Below we give the effective hole mass, effective electron mass and band gap for 8 crystals that contain selenium, as calculated with PBE in GPAW. The mean atomic mass does not come from the calculations but follows directly from the formula.

\begin{tabular}{lrrrrr}
\hline
crystal & structure & hole mass (mₑ) & electron mass (mₑ) & band gap (eV) & mean atomic mass (u) \\
\hline
Lu2Se2S & P-6m2 & 0.3 & 1.05 & 0.99 & 108.0 \\
Zn3GeTeSe2S & Pm & 0.6 & 0.31 & 0.72 & 73.3 \\
Pb12TeSeS10 & C2/m & 0.1 & 0.15 & 0.36 & 125.6 \\
Zn5CdSe3S3 & P3m1 & 0.3 & 0.12 & 1.13 & 64.4 \\
BiSbTe2Se & Cm & 0.3 & 0.11 & 0.36 & 133.0 \\
ZnSe & P3m1 & 0.2 & 0.09 & 1.18 & 72.2 \\
In2HgSe4 & I-4 & 0.2 & 0.09 & 0.65 & 106.6 \\
ZnCd2Te2Se & I-4m2 & 0.1 & 0.06 & 0.55 & 104.1 \\
\hline
\end{tabular}

The mean atomic mass and the band gap run in opposite directions: where the mean atomic mass is higher, the band gap is usually smaller. The trend does not hold for Lu2Se2S and ZnCd2Te2Se. Although the mean atomic mass of Lu2Se2S is higher (108.0 u against 104.1 u), its band gap is larger (0.99 eV against 0.55 eV). With almost equal mean atomic mass, 108.0 u for Lu2Se2S and 106.6 u for In2HgSe4, the two crystals still differ clearly in band gap: 0.99 eV against 0.65 eV. For the 4 entries that contain tellurium, the average band gap comes to 0.50 eV, while the remaining entries average 0.99 eV. Calculations of this kind leave open whether each of these crystals can be synthesised. Some of them exist only as computed structures.